The table lists the c-axis product of resistivity and mean free path, elastic constant C12 and c-axis Drude plasma energy of 7 crystals of space group P-6m2 that contain silver. All values were calculated with PBEsol in VASP.

```json
[
  {"crystal": "Al3Ag", "c-axis product of resistivity and mean free path (×10⁻¹⁶ Ω m²)": 7.9, "C12 (GPa)": 62.0, "c-axis Drude plasma energy (eV)": 8.9},
  {"crystal": "In2CuAg", "c-axis product of resistivity and mean free path (×10⁻¹⁶ Ω m²)": 10.3, "C12 (GPa)": 73.0, "c-axis Drude plasma energy (eV)": 7.6},
  {"crystal": "AgAu2Sn", "c-axis product of resistivity and mean free path (×10⁻¹⁶ Ω m²)": 9.7, "C12 (GPa)": 102.3, "c-axis Drude plasma energy (eV)": 6.5},
  {"crystal": "GaAg2Au", "c-axis product of resistivity and mean free path (×10⁻¹⁶ Ω m²)": 13.8, "C12 (GPa)": 104.1, "c-axis Drude plasma energy (eV)": 6.8},
  {"crystal": "Ag2AuPd", "c-axis product of resistivity and mean free path (×10⁻¹⁶ Ω m²)": 13.1, "C12 (GPa)": 133.7, "c-axis Drude plasma energy (eV)": 6.5},
  {"crystal": "CoCu2Ag", "c-axis product of resistivity and mean free path (×10⁻¹⁶ Ω m²)": 9.4, "C12 (GPa)": 146.6, "c-axis Drude plasma energy (eV)": 6.4},
  {"crystal": "Co2CuAg", "c-axis product of resistivity and mean free path (×10⁻¹⁶ Ω m²)": 11.7, "C12 (GPa)": 160.1, "c-axis Drude plasma energy (eV)": 5.6}
]
```

- Among these crystals, the elastic constant C12 is highest for Co2CuAg (160.1 GPa). It is lowest for Al3Ag (62.0 GPa).
- Where the c-axis Drude plasma energy is higher, the elastic constant C12 is usually lower.
- Compare GaAg2Au with AgAu2Sn. The c-axis Drude plasma energy is higher for GaAg2Au (6.8 eV against 6.5 eV). The elastic constant C12 is higher for GaAg2Au (104.1 GPa against 102.3 GPa). This runs against the tendency.